## Ionisation energy and minimum direct gap of films with (11-20) faces that contain selenium: calculated values

The following table gives calculated values of the ionisation energy and minimum direct gap for 9 films with (11-20) faces that contain selenium. All calculations were carried out with HSEsol in VASP. All structures used here had first been relaxed with PBEsol.

```
crystal,crystal structure,film,ionisation energy (eV),minimum direct gap (eV)
Y6Sc3Al3Se4O14(11-20),–,"8 Å, Se at the surface",7.447,3.77
Zn3SeS2(11-20),P3m1,7.7 Å,6.646,3.38
Zn2SeS(11-20),R3m,7.8 Å,6.577,3.27
Cd3TeSe2(11-20),P3m1,4.4 Å,6.173,2.73
ZnCdTeSe(11-20),P3m1,8.5 Å,6.027,2.38
Zn2TeSe(11-20),P3m1,10.3 Å,5.944,2.55
CdHgTeSe(11-20),R3m,6.7 Å,5.738,1.81
Hg2TeSe(11-20),R3m,6.7 Å,5.581,1.33
CdPbTeSe(11-20),P3m1,9.2 Å,5.250,2.21
```

The minimum direct gap and the ionisation energy went largely together: a larger minimum direct gap usually came with a higher ionisation energy. This did not hold for Zn2TeSe(11-20) and ZnCdTeSe(11-20). The minimum direct gap of Zn2TeSe(11-20) was larger (2.55 eV against 2.38 eV), while its ionisation energy was lower (5.944 eV against 6.027 eV). The 6 crystals that contain tellurium had a mean minimum direct gap of 2.17 eV, the others one of 3.47 eV.